For 16 crystals that contain oxygen we compute the band gaps with PBE in CP2K. The table gives the values. We first relax all structures with r2SCAN and then run the calculations on them. We take the mean atomic mass directly from the formula, not from the calculations.

```
crystal      structure  mean atomic mass (u)  band gap (eV)
Al2SiO5           C2/c                  20.3            5.9
Na2VO3          Cmc2_1                  24.2            0.6
SiGeO4          I4_1md                  27.5            3.0
MoPO5             P4/n                  29.6            0.7
Y2Si2O7          Fd-3m                  31.5            5.0
KLaTi2O6          Pmm2                  37.0            1.9
ZrNbO4            Pmmn                  41.4            0.0
Ba2SrTi3O9       P-3m1                  43.3            1.7
K3Ta3B2O12       P-62m                  43.7            2.7
ScTaO4            P2/c                  48.3            4.1
Ta3VO10           Amm2                  53.8            2.0
Ba4Zr5PbO15     P4/mmm                  58.1            3.2
IrWO5             Amm2                  65.2            0.0
Hf3SnO8           Cmmm                  65.2            2.3
TaBiO4            Cmmm                  75.7            1.9
Hf3N2O3         Cmc2_1                  76.4            3.4
```

The 3 crystals that contain silicon have a mean band gap of 4.6 eV, and the others have one of 1.9 eV. The band gap does not follow the mean atomic mass in any clear way across these crystals. We expect the band gaps calculated with PBE to be smaller than measured values in most cases. Calculations of this kind leave open whether each crystal can actually be made, and some of the crystals exist only on paper.